This entry records calculated defect formation energy and maximum shift of a host atom for 8 point defects in crystals that contain sodium. All values were obtained with r2SCAN as implemented in VASP.

| crystal | crystal structure | defect | defect formation energy (eV) | max. shift of a host atom (Å) |
|---|---|---|---|---|
| Na2MgPb | P6_3/mmc | Na vacancy, cell of 31 atoms | 0.783 | 0.55 |
| Na3Bi | P6_3/mmc | Bi vacancy, cell of 23 atoms | 1.880 | 0.49 |
| NaYS2 | R-3m | S interstitial, cell of 29 atoms | 1.685 | 1.06 |
| NaPd3O4 | Pm-3n | Pd vacancy, cell of 31 atoms | 3.442 | 0.10 |
| KNa4Cl5 | R-3m | Na interstitial, cell of 31 atoms | 2.840 | 0.57 |
| NaMgBO3 | C2/c | Na vacancy, cell of 35 atoms | 4.011 | 0.10 |
| NaSbTe2 | R-3m | Te-on-Na antisite, cell of 28 atoms | 2.498 | 0.10 |
| NaGaSe2 | I4/mcm | Na-on-Ga antisite, cell of 32 atoms | 2.204 | 0.32 |

The defect formation energy ranges from 0.783 eV for the Na vacancy in Na2MgPb to 4.011 eV for the Na vacancy in NaMgBO3. Crystals with a larger maximum shift of a host atom tend to have a lower defect formation energy. The Na interstitial in KNa4Cl5 and the Bi vacancy in Na3Bi run against this tendency. The Na interstitial in KNa4Cl5 has the larger maximum shift of a host atom of the two (0.57 Å against 0.49 Å), yet its defect formation energy is higher (2.840 eV against 1.880 eV). Only neutral defects are considered, and the pure elements serve as the reservoir for the atoms exchanged.